We calculated Fermi velocity, density of states near the Fermi level and density for 17 crystals that contain nitrogen. The runs used PW91 in Quantum ESPRESSO. Results are in the table. Mean atomic mass comes from the chemical formula, not from the calculations. Not every crystal here is known to be possible to make. Some exist only on paper. Calculations of this kind do not settle that.

```
crystal	mean Fermi velocity (×10⁵ m/s)	DOS within 0.2 eV of the Fermi level (states/eV per atom)	density (g/cm³)	mean atomic mass (u)
Ru2N (R-3m)	4.258	1.09	10.7	72.0
HfN (WC type)	3.351	0.79	13.2	96.2
HfRuN (P3m1)	3.512	0.71	12.0	97.9
NbN (zinc blende)	3.751	0.69	6.6	53.5
WN (WC type)	7.013	0.52	15.9	98.9
ZrNbN2 (P4/mmm)	8.154	0.46	7.7	53.0
TiN (rock salt)	7.007	0.43	5.4	30.9
ZrN (rock salt)	10.057	0.34	7.2	52.6
HfTaCN (P4/mmm)	8.786	0.33	13.9	96.4
HfMoN (P3m1)	5.506	0.32	11.5	96.1
ZrHfN2 (P4/mmm)	9.784	0.32	10.4	74.4
HfWN (P3m1)	6.168	0.31	15.1	125.4
HfTiCN (P4/mmm)	6.670	0.29	9.5	63.1
Sb2AsN (P-4m2)	4.481	0.26	5.5	83.1
ZrHfCN (P4/mmm)	8.444	0.24	9.9	73.9
HfNbN (P3m1)	3.517	0.24	10.8	95.1
NbN (NiAs type)	4.478	0.21	8.3	53.5
```

WN has the highest density in the table, at 15.9 g/cm³. TiN has the lowest, at 5.4 g/cm³. The trend is positive. Crystals whose mean atomic mass is higher usually show a higher density. The trend fails for Sb2AsN and HfTiCN. Of the two, Sb2AsN has the higher mean atomic mass, at 83.1 u against 63.1 u. Yet its density of 5.5 g/cm³ is lower than the 9.5 g/cm³ of HfTiCN. More room per atom explains the result. The volume per atom is 25.075 Å³ for Sb2AsN and 11.083 Å³ for HfTiCN. With density equal to mean atomic mass over volume per atom, Sb2AsN ends up less dense than HfTiCN despite its heavier atoms. Mean density: 11.8 g/cm³ for the 9 crystals that contain hafnium, 8.4 g/cm³ for the rest.